## Table of defect formation energy, maximum shift of a host atom and outward shift of the neighbours for carbon vacancies

Here are the defect formation energy, maximum shift of a host atom and outward shift of the neighbours of 10 carbon vacancies, as obtained from MACE-MPA-0 calculations with MACE 0.3.16.

| crystal | crystal structure | defect | defect formation energy (eV) | max. shift of a host atom (Å) | mean outward shift of neighbours (Å) |
|---|---|---|---|---|---|
| Hf2NbCN2 | P3m1 | C vacancy, cell of 23 atoms | 1.526 | 0.04 | 0.0 |
| Ta2Nb2C3 | R3m | C vacancy (next to 6 Ta), cell of 27 atoms | 1.377 | 0.10 | 0.0 |
| Al4C3 | R-3m | C vacancy (6-fold site), +1.5% biaxial strain in the (0001) plane, cell of 48 atoms | 0.982 | 0.10 | 0.1 |
| In2CO | R3m | C vacancy, cell of 27 atoms | -1.795 | 0.39 | 0.0 |
| VSiC2 | P6_3mc | C vacancy (next to 3 Si and 1 V), cell of 31 atoms | 1.372 | 0.44 | -0.1 |
| B4C | R-3m | C vacancy (2-fold site), cell of 29 atoms | 0.461 | 0.20 | 0.2 |
| Hf2TiC2N | I4mm | C vacancy (next to 5 Hf and 1 Ti), cell of 29 atoms | 1.756 | 0.18 | 0.1 |
| ScAlCO | P6_3mc | C vacancy, cell of 31 atoms | 2.178 | 0.07 | -0.1 |
| SiGe4C | P3m1 | C vacancy, cell of 23 atoms | -0.944 | 1.25 | -1.2 |
| TiSiC2 | P3m1 | C vacancy (site 2 of 6), cell of 35 atoms | 0.796 | 0.12 | -0.1 |

The defect formation energy and the maximum shift of a host atom tend to move in opposite directions in this table. The C vacancy in Hf2TiC2N and the C vacancy in Al4C3 go against this: the defect formation energy of the C vacancy in Hf2TiC2N is higher (1.756 eV against 0.982 eV), yet its maximum shift of a host atom is larger (0.18 Å against 0.10 Å).